### Table of density of states near the Fermi level and maximum atomic spin moment for crystals that contain ruthenium

For 12 crystals that contain ruthenium, we calculated the density of states near the Fermi level and maximum atomic spin moment with r2SCAN, using VASP 6.6.1. The results are collected in the table. The structures used here come from an earlier relaxation with PBE, not with the method of the present calculations.

```json
[
  {"crystal": "Sr2RuSnO6", "structure": "P4/mmm", "DOS within 0.2 eV of the Fermi level (states/eV per atom)": 0.205, "max. spin moment of an atom (μB)": 1.506},
  {"crystal": "Ru2Ge3", "structure": "I4/mmm", "DOS within 0.2 eV of the Fermi level (states/eV per atom)": 0.397, "max. spin moment of an atom (μB)": 0.668},
  {"crystal": "CaRuO3", "structure": "I4/mcm", "DOS within 0.2 eV of the Fermi level (states/eV per atom)": 0.308, "max. spin moment of an atom (μB)": 1.465},
  {"crystal": "NbRuPb2O6", "structure": "I4/m", "DOS within 0.2 eV of the Fermi level (states/eV per atom)": 0.321, "max. spin moment of an atom (μB)": 0.827},
  {"crystal": "AgPtRu4", "structure": "P4/mmm", "DOS within 0.2 eV of the Fermi level (states/eV per atom)": 1.184, "max. spin moment of an atom (μB)": 1.176},
  {"crystal": "AgRuSO", "structure": "R3m", "DOS within 0.2 eV of the Fermi level (states/eV per atom)": 0.434, "max. spin moment of an atom (μB)": 0.995},
  {"crystal": "CoNi2Ru", "structure": "Cc", "DOS within 0.2 eV of the Fermi level (states/eV per atom)": 1.058, "max. spin moment of an atom (μB)": 1.980},
  {"crystal": "La2AlRuO6", "structure": "I4/m", "DOS within 0.2 eV of the Fermi level (states/eV per atom)": 0.379, "max. spin moment of an atom (μB)": 0.761},
  {"crystal": "Co3Ru", "structure": "P-6m2", "DOS within 0.2 eV of the Fermi level (states/eV per atom)": 0.985, "max. spin moment of an atom (μB)": 1.936},
  {"crystal": "CoNiRu2", "structure": "Pmmm", "DOS within 0.2 eV of the Fermi level (states/eV per atom)": 1.128, "max. spin moment of an atom (μB)": 1.657},
  {"crystal": "BaSrRu2O6", "structure": "P4/mmm", "DOS within 0.2 eV of the Fermi level (states/eV per atom)": 0.253, "max. spin moment of an atom (μB)": 1.472},
  {"crystal": "CoRu3Si4", "structure": "Pm", "DOS within 0.2 eV of the Fermi level (states/eV per atom)": 0.547, "max. spin moment of an atom (μB)": 0.917}
]
```

In this table, the maximum atomic spin moment and the density of states near the Fermi level show no clear relation. If you split the table into the 6 crystals that contain oxygen and the rest, the mean density of states near the Fermi level is 0.317 states/eV per atom for the first group and 0.883 states/eV per atom for the second. The density of states near the Fermi level ranges from 0.205 states/eV per atom for Sr2RuSnO6 to 1.184 states/eV per atom for AgPtRu4.

The calculations say nothing about whether each of these crystals can be made. Some of them have so far existed only on paper.